## Volume per atom and density for a set of crystals of space group R-3m

For 6 crystals of space group R-3m, the volume per atom and density were calculated with SevenNet-l3i5, using SevenNet 0.13.0, and are collected in the table below. Note on the mass column: these values follow from the formulas and are not calculated results.

| crystal | volume per atom (Å³) | mean atomic mass (u) | density (g/cm³) |
|---|---|---|---|
| Ca2BrN | 20.817 | 44 | 3.47 |
| As | 23.429 | 75 | 5.31 |
| Hf2Ti6C5 | 13.141 | 54 | 6.85 |
| Sc2Fe17C3 | 11.669 | 49 | 6.96 |
| Al3Pt2 | 15.523 | 94 | 10.08 |
| Ta5CN4 | 10.883 | 97 | 14.84 |

With 23.429 Å³, the volume per atom of As is the largest in the table. The volume per atom of Ta5CN4, 10.883 Å³, is the smallest. On the whole, the density and the volume per atom move in opposite directions: where the density is higher, the volume per atom is mostly smaller. Not every pair follows the tendency. As has the higher density (5.31 g/cm³, compared with 3.47 g/cm³ for Ca2BrN), yet its volume per atom is larger (23.429 Å³, compared with 20.817 Å³). The atoms of As take up more room than those of Ca2BrN, yet As is denser. The reason is the mean atomic mass, which is 75 u for As and 44 u for Ca2BrN. If we take only the 3 crystals that contain carbon, the mean volume per atom is 11.898 Å³. The crystals outside this group give a mean of 19.923 Å³.